# Computed density, band gap, effective electron mass and mean nearest-neighbour distance, crystals of three elements

Given: the density, band gap, effective electron mass and mean nearest-neighbour distance of 11 crystals of three elements, as calculated with optB88-vdW in VASP.

\begin{tabular}{lrrrr}
\hline
crystal & density (g/cm³) & band gap (eV) & electron mass (mₑ) & mean nearest-neighbour distance (Å) \\
\hline
Al2InN3 (I-4m2) & 4.787 & 1.711 & 0.211 & 1.9562 \\
AlSiTe (R-3m) & 3.660 & 0.994 & 0.385 & 2.5170 \\
GeBi2Te4 (R-3m) & 7.112 & 0.587 & 0.128 & 3.0700 \\
LuAgF4 (R-3m) & 7.017 & 2.184 & 0.565 & 2.2343 \\
ThBrN (P4/nmm) & 8.383 & 2.529 & 0.738 & 2.6855 \\
GaBP2 (P-4m2) & 3.712 & 0.490 & 0.260 & 2.1251 \\
In2CdO4 (spinel) & 6.725 & 0.934 & 0.155 & 2.2101 \\
ZrSiC2 (P6\_3mc) & 4.425 & 0.865 & 0.499 & 1.9832 \\
ScAgF4 (R-3m) & 4.771 & 2.422 & 0.647 & 2.1619 \\
LuYF6 (P2/m) & 5.567 & 7.415 & 0.553 & 2.2117 \\
SrTiO3 (cubic perovskite) & 5.038 & 1.831 & 0.584 & 2.1252 \\
\hline
\end{tabular}

Of these, ThBrN has the largest effective electron mass (0.738 mₑ) and GeBi2Te4 the smallest effective electron mass (0.128 mₑ). As a tendency, the effective electron mass is larger where the band gap is larger. Al2InN3 breaks this tendency: its band gap is larger than that of ZrSiC2 (1.711 eV against 0.865 eV), yet its effective electron mass is smaller (0.211 mₑ against 0.499 mₑ). Averaged over the 3 crystals that contain fluorine, the effective electron mass is 0.588 mₑ, against 0.370 mₑ for the others.